## Calculated net spin moment per atom and formation energy for crystals that contain manganese

For 7 crystals that contain manganese we have calculated the net spin moment per atom and formation energy with PBE+U, using VASP 6.6.1, and the results are collected in the following table. Unlike the other columns, the mean atomic mass is not calculated but simply read off from the formula.

```
crystal    structure  mean atomic mass (u)  net moment per atom (μB)  formation energy (eV/atom)
Ca3ScMnO6       C2/c                  28.7                     0.364                      -3.138
NaVMnO5       Pmn2_1                  26.1                     0.375                      -2.022
ScMnGe2O7       Cmme                  32.5                     0.000                      -2.497
RbVMnF6         Imma                  33.9                     0.000                      -3.145
TaMn2FeO6         R3                  44.3                     0.500                      -2.419
Rb2V2MnO7    P-42_1m                  36.6                     0.417                      -2.393
Ba6Mn5O15         R3                  51.5                     0.192                      -2.573
```

In most cases, a crystal with a larger net spin moment per atom also has a higher formation energy, though this should be read as a tendency rather than a strict rule. Ca3ScMnO6 is one case that doesn't fit. Its net spin moment per atom of 0.364 μB is larger than the 0.000 μB of ScMnGe2O7. Its formation energy of -3.138 eV/atom is lower than the -2.497 eV/atom of ScMnGe2O7.